**Sheets that contain indium: computed ionisation energy and minimum direct gap**

The calculations covered 8 sheets that contain indium. They were done in VASP with r2SCAN+rVV10. The table records the ionisation energy and minimum direct gap for each. Before these calculations, the structures were relaxed with r2SCAN+D3(BJ).

| crystal | form | ionisation energy (eV) | minimum direct gap (eV) |
|---|---|---|---|
| Ga5InTe6 | single layer | 5.5 | 2.0 |
| In2TeSe | 2 layers | 5.6 | 1.4 |
| InSe | 3 layers | 5.7 | 1.9 |
| GaInSe2 | 2 layers | 5.7 | 1.6 |
| Ga2In4TeSe5 | single layer | 5.8 | 1.5 |
| InTeI | 2 layers | 6.1 | 1.7 |
| InS | 3 layers | 6.2 | 1.6 |
| In2SeS | single layer | 6.4 | 2.2 |

The ionisation energy was highest for In2SeS (6.4 eV) and lowest for Ga5InTe6 (5.5 eV). Ionisation energy and minimum direct gap showed no clear relation in this table. Among the crystals that contain gallium, 3 in all, the ionisation energy averaged 5.7 eV. The remaining crystals averaged 6.0 eV.